The following values of the band gaps refer to 10 crystals of space group P-4m2 and were obtained from B1WC calculations performed with VASP. All structures used here were previously relaxed with r2SCAN. The column giving the mean atomic mass follows from the formula and therefore carries no computational uncertainty.

```
crystal,band gap (eV),mean atomic mass (u)
Be2TeSe,2.7,56.15
InCuSe2,0.6,84.08
Al5GaSb6,1.6,77.93
Al5GaP6,2.3,32.54
In2BiSb,0.0,140.09
GaAgTe2,0.5,108.20
Cd2TeSe,1.2,107.85
Al5GaAs6,2.1,54.51
CuInS2,1.0,60.62
Zn2SeS,2.6,60.45
```

The band gap ranges from 0.0 eV for In2BiSb to 2.7 eV for Be2TeSe. Taken as a whole, the data suggest that a higher mean atomic mass is usually accompanied by a smaller band gap. The tendency does not hold for Be2TeSe and Al5GaP6. With a mean atomic mass of 56.15 u, Be2TeSe exceeds Al5GaP6 (32.54 u) in this respect, but its band gap of 2.7 eV is larger than that of Al5GaP6, which is 2.3 eV. Zn2SeS is a further exception when compared with Al5GaAs6. Its mean atomic mass is higher (60.45 u, compared with 54.51 u for Al5GaAs6), whereas its band gap is larger (2.6 eV, compared with 2.1 eV). Separating the 3 crystals that contain indium from the others gives mean band gap values of 0.5 eV and 1.9 eV respectively.